## Calculated formation energy and minimum direct gap of crystals that contain zinc

The table below lists the formation energy and minimum direct gap of 12 crystals that contain zinc, as calculated with PBEsol in Quantum ESPRESSO 7.5. It should be kept in mind that the mean atomic mass depends only on the formula and is not a computed result.

\begin{tabular}{lrrr}
\hline
crystal & mean atomic mass (u) & formation energy (eV/atom) & minimum direct gap (eV) \\
\hline
ZnCO3 (R-3c) & 25.1 & -1.4986 & 4.6 \\
Mg3ZnS4 (R-3m) & 33.3 & -1.2534 & 2.1 \\
MgZn3O4 (Pm) & 35.6 & -1.7759 & 1.3 \\
ZnO (zinc blende) & 40.7 & -1.4649 & 0.6 \\
Mg3Zn2HgO6 (C2) & 41.7 & -1.8497 & 0.9 \\
Zn4SiS6 (Cc) & 43.8 & -0.7221 & 1.6 \\
ZnCd2F6 (Immm) & 44.9 & -2.1554 & 3.2 \\
Zn3Se2S (I-4m2) & 64.4 & -0.7093 & 1.4 \\
Zn2Be3Cd2Se7 (R3m) & 66.8 & -0.6088 & 1.1 \\
Li2Zn3Te4 (P-43m) & 80.0 & -0.5721 & 1.4 \\
MgZnCd2Te4 (P3m1) & 103.1 & -0.4684 & 1.0 \\
Zn2CdHgTe4 (Cm) & 119.3 & -0.2963 & 0.4 \\
\hline
\end{tabular}

The formation energy and the mean atomic mass are seen to rise together in most cases, so that crystals with a higher formation energy tend to show a higher mean atomic mass. If Mg3ZnS4 is compared with ZnCd2F6, the tendency is seen to be reversed. The formation energy of Mg3ZnS4 (-1.2534 eV/atom) is higher than that of ZnCd2F6 (-2.1554 eV/atom), whereas its mean atomic mass (33.3 u) is lower than that of ZnCd2F6 (44.9 u).

Averaged over the 3 crystals that contain tellurium, the formation energy comes to -0.4456 eV/atom, against -1.3376 eV/atom for the crystals that do not. Of the crystals listed, Zn2CdHgTe4 has the highest formation energy (-0.2963 eV/atom), while ZnCd2F6 has the lowest formation energy (-2.1554 eV/atom).

The calculations do not decide whether all the crystals can be made, and some of them have not been made at all.